Distance to the site's neighbours and change in volume per atom of point defects in crystals that contain aluminium

Using VASP, the distance to the site's neighbours and change in volume per atom were calculated at the PBE level for 10 point defects in crystals that contain aluminium, and the values are summarised in the following table.

| crystal | crystal structure | defect | mean distance to neighbours (Å) | change in volume (%) |
|---|---|---|---|---|
| Al2Ga3As2P3 | Cm | Si-doped, cell of 30 atoms | 2.4230 | -0.04 |
| Al3CuAg2 | P3m1 | Zn-doped, cell of 24 atoms | 2.8473 | -0.24 |
| AlCuRu | half-Heusler | Ga-doped, cell of 24 atoms | 2.4566 | 0.10 |
| AlGa3Sb4 | P-43m | Ge-doped, cell of 32 atoms | 2.7451 | 1.00 |
| AlGaInSb3 | P3m1 | Cd-doped, +1% biaxial strain in the (0001) plane, cell of 24 atoms | 2.8193 | 0.22 |
| AlNi | CsCl type | Ga-doped, cell of 32 atoms | 2.5129 | 0.14 |
| Al2GaInN4 | P-42m | 12.5% Zn | 2.0620 | 1.01 |
| Al2Ga3InN6 | P3m1 | O-doped, cell of 36 atoms | 2.0228 | 0.90 |
| Al2O3 | R-3c | Ga-doped, cell of 40 atoms | 2.0024 | 0.95 |
| Al3GaAsP3 | Pmm2 | Sn-doped, cell of 32 atoms | 2.5706 | 1.45 |

Of the crystals considered, Sn-doped Al3GaAsP3 has the largest change in volume per atom, at 1.45 %, whereas Zn-doped Al3CuAg2, at -0.24 %, has the smallest. Within this set, the distance to the site's neighbours does not vary with the change in volume per atom in any systematic way.